# Table of crystals that contain tungsten with their densities of states near the Fermi level

The table lists the densities of states near the Fermi level of 11 crystals that contain tungsten, calculated with LDA in Elk 10.4.9. A relaxation with PBEsol precedes these calculations and supplies the structures. The mean atomic mass in the table follows from the formula rather than from the calculations.

```
crystal  structure  DOS within 0.2 eV of the Fermi level (states/eV per atom)  mean atomic mass (u)
WMo2C3       P-6m2                                                      0.193                 68.63
Ta4WCN4       P3m1                                                      0.213                 97.57
WN        P6_3/mmc                                                      0.311                 98.92
Ta2RuW      P4/mmm                                                      0.448                161.70
W4Mo          R-3m                                                      0.497                166.26
Ta2IrW      P4/mmm                                                      0.632                184.49
HfWO4       P4/mmm                                                      0.676                 71.05
Ta2VW3        Cmmm                                                      0.733                160.73
ZnNiW6        Pm-3                                                      0.738                153.39
TiAlW         Fmm2                                                      0.833                 86.23
RuWMo2     Heusler                                                      1.254                119.20
```

The density of states near the Fermi level ranges from 0.193 states/eV per atom for WMo2C3 to 1.254 states/eV per atom for RuWMo2. Across the table, the density of states near the Fermi level and the mean atomic mass vary without any evident connection.